Calculated change in volume per atom and distance to the site's neighbours of point defects in crystals that contain silicon

For 12 point defects in crystals that contain silicon, change in volume per atom and distance to the site's neighbours were calculated with PBEsol in the unnamed code and are tabulated below.

\begin{tabular}{lrrrr}
\hline
crystal & crystal structure & defect & change in volume (\%) & mean distance to neighbours (Å) \\
\hline
Ag2HgSiTe2Se2 & C2 & Cu-doped, cell of 32 atoms & -2.174 & 2.53 \\
HfSi7C8 & Pm & 12.5\% N & -0.908 & 1.93 \\
Si3Ge3Sn2 & P3m1 & 12.5\% In & -0.256 & 2.55 \\
Si3Ge5 & P3m1 & 5\% Ga & -0.012 & 2.40 \\
Ti2Si3Ge & C2 & Ga-doped, cell of 36 atoms & 0.127 & 2.68 \\
SiC & zinc blende & 3.7\% V & 0.455 & 1.94 \\
Si5Ge7 & C2 & 10\% Ga & 0.615 & 2.41 \\
SiGe3 & Pmm2 & Sb-doped, −3\% biaxial strain in the (100) plane, cell of 64 atoms & 0.632 & 2.58 \\
Si5Ge & P-3m1 & In-doped, cell of 48 atoms & 0.884 & 2.51 \\
ZrSiO4 & I4\_1/amd & C-doped, cell of 36 atoms & 1.245 & 1.78 \\
Co3PdSi3Ge & R3 & 8.33\% Al & 2.287 & 2.65 \\
Co2NiSi6 & P-3m1 & 16.7\% As & 4.227 & 2.36 \\
\hline
\end{tabular}

The largest change in volume per atom belongs to Co2NiSi6 with 16.7% As (4.227 %), the smallest to Cu-doped Ag2HgSiTe2Se2 (-2.174 %). Sorting by the distance to the site's neighbours gives no clear trend in the change in volume per atom. The distance to the site's neighbours of Cu-doped Ag2HgSiTe2Se2 (2.53 Å) is close to that of In-doped Si5Ge (2.51 Å), while the changes in volume per atom differ clearly (-2.174 % and 0.884 %).